The values below were calculated, not measured. They cover volume per atom and density for 14 crystals that contain carbon and were obtained with PBE in GPAW. The mean atomic mass came from the formula, not from the calculations.

| crystal | structure | volume per atom (Å³) | density (g/cm³) | mean atomic mass (u) |
|---|---|---|---|---|
| Li6TeC | P-6m2 | 15.645 | 2.405 | 23 |
| Si14GeC | P-42m | 19.153 | 2.589 | 30 |
| TiVC2 | Imma | 9.584 | 5.320 | 31 |
| TaSi5C6 | P3m1 | 11.186 | 4.867 | 33 |
| Ti2SiC | Pmn2_1 | 12.369 | 4.559 | 34 |
| Ti8C5 | R-3m | 12.427 | 4.553 | 34 |
| ZrSi5Ge3C3 | P3m1 | 16.709 | 4.021 | 40 |
| RuC2 | Pmmn | 9.797 | 7.068 | 42 |
| In2CO | P4/mmm | 13.743 | 7.783 | 64 |
| Nb7WCN5 | Amm2 | 11.922 | 9.115 | 65 |
| Ge2Se6C | C222 | 30.936 | 3.764 | 70 |
| HfNbC2 | R-3m | 11.859 | 10.341 | 74 |
| Sn2Se6C | C222 | 34.904 | 3.823 | 80 |
| Ta5NbC6 | Pmmm | 11.229 | 13.182 | 89 |

A tendency showed between volume per atom and density: as one rose, the other mostly fell. Against this tendency, HfNbC2 had a larger volume per atom than TiVC2 (11.859 Å³ and 9.584 Å³) but a higher density (10.341 g/cm³ and 5.320 g/cm³). Even though its atoms took up more space, HfNbC2 was denser than TiVC2. The reason was the heavier average atom of HfNbC2, 74 u compared with 31 u, since density equals mean atomic mass over volume per atom. The tendency also failed for In2CO compared with TaSi5C6: the volume per atom was 13.743 Å³ for In2CO and 11.186 Å³ for TaSi5C6, so In2CO had the larger volume per atom, but the density of In2CO (7.783 g/cm³) was higher than that of TaSi5C6 (4.867 g/cm³). The higher density of In2CO compared with TaSi5C6, despite its larger volume per atom, came from the mean atomic mass: 64 u for In2CO against 33 u for TaSi5C6. Density is mean atomic mass over volume per atom, so the heavier atoms outweighed the extra volume. The highest density was found for Ta5NbC6, at 13.182 g/cm³. The lowest density was that of Li6TeC, at 2.405 g/cm³.